For 15 crystals that contain carbon, the shear modulus, bulk modulus and longitudinal speed of sound were calculated with PBEsol in the unnamed code and are given in the table.

| crystal | structure | shear modulus (GPa) | bulk modulus (GPa) | longitudinal speed of sound (km/s) |
|---|---|---|---|---|
| Ti2RuC | P6_3/mmc | 77.21 | 221.87 | 6.789 |
| Hf2V2CN3 | C2/m | 158.34 | 270.73 | 6.795 |
| Zr3C2 | R-3c | 83.04 | 185.19 | 6.714 |
| Hf2CO | R-3m | 121.49 | 224.60 | 5.382 |
| Zr4Al2CN | P-3m1 | 95.79 | 139.35 | 6.915 |
| TiW2CN2 | Cm | 271.02 | 372.14 | 7.585 |
| Si3Ge4SnC8 | Fmm2 | 150.82 | 191.11 | 8.664 |
| ZrTiC2 | I4_1/amd | 169.75 | 245.36 | 8.904 |
| V3Al2WC2 | P3m1 | 139.27 | 192.62 | 7.280 |
| V2WCN2 | P3m1 | 268.03 | 364.13 | 8.531 |
| Hf2TiCN2 | P3m1 | 182.13 | 264.72 | 6.738 |
| Ni6Cu2C | Fm-3m | 75.98 | 221.71 | 6.016 |
| ZrNbC2 | P4/nmm | 196.95 | 274.61 | 8.573 |
| VMoC2 | R-3m | 201.84 | 342.86 | 9.030 |
| MnFeC2O6 | R32 | 40.70 | 117.65 | 6.612 |

TiW2CN2 has the highest bulk modulus in the set, 372.14 GPa, while MnFeC2O6 has the lowest bulk modulus, 117.65 GPa. Crystals with a higher shear modulus tend to have a higher bulk modulus. Compared with Ni6Cu2C, Zr4Al2CN goes against the tendency. Its shear modulus is higher (95.79 GPa against 75.98 GPa), but its bulk modulus is lower (139.35 GPa against 221.71 GPa). Crystals that contain tungsten, 3 in number, have a mean bulk modulus of 309.63 GPa, while the rest average 224.98 GPa.